We consider 9 crystals that contain germanium. Their density of states near the Fermi level and maximum zone-centre phonon frequency without LO shift, given in the table, are results of optB88-vdW calculations carried out in CP2K. The mean atomic mass in the table is not a result of the calculations. It follows directly from the chemical formula.

| crystal | mean atomic mass (u) | DOS within 0.2 eV of the Fermi level (states/eV per atom) | max. phonon at Γ, no LO shift (cm⁻¹) |
|---|---|---|---|
| Si2GeC (Pmm2) | 35.20 | 0.057 | 588 |
| ZnGeS2 (P4mm) | 50.53 | 0.144 | 299 |
| GeSe2 (CdI2 type) | 76.86 | 0.310 | 257 |
| PtGe3Se2S2 (Imm2) | 79.38 | 0.288 | 226 |
| GeSn2C (P-4m2) | 80.52 | 0.141 | 434 |
| GeTeSe (P3m1) | 93.07 | 0.594 | 163 |
| HfSiGe (Fdd2) | 93.07 | 0.329 | 317 |
| IrRuSiGe (P4mm) | 98.50 | 0.534 | 365 |
| GePb2C (P-4m2) | 124.76 | 0.357 | 397 |

Of the crystals in the table, GeTeSe has the highest density of states near the Fermi level, at 0.594 states/eV per atom, and Si2GeC the lowest, at 0.057 states/eV per atom. A higher mean atomic mass is generally accompanied by a higher density of states near the Fermi level in this table. The tendency does not hold in every case. Compare GeSn2C and GeSe2: the former has the higher mean atomic mass (80.52 u against 76.86 u), but its density of states near the Fermi level is lower (0.141 states/eV per atom against 0.310 states/eV per atom). Averaged over the 3 crystals that contain carbon, the density of states near the Fermi level is 0.185 states/eV per atom. For the remaining crystals the mean is 0.366 states/eV per atom.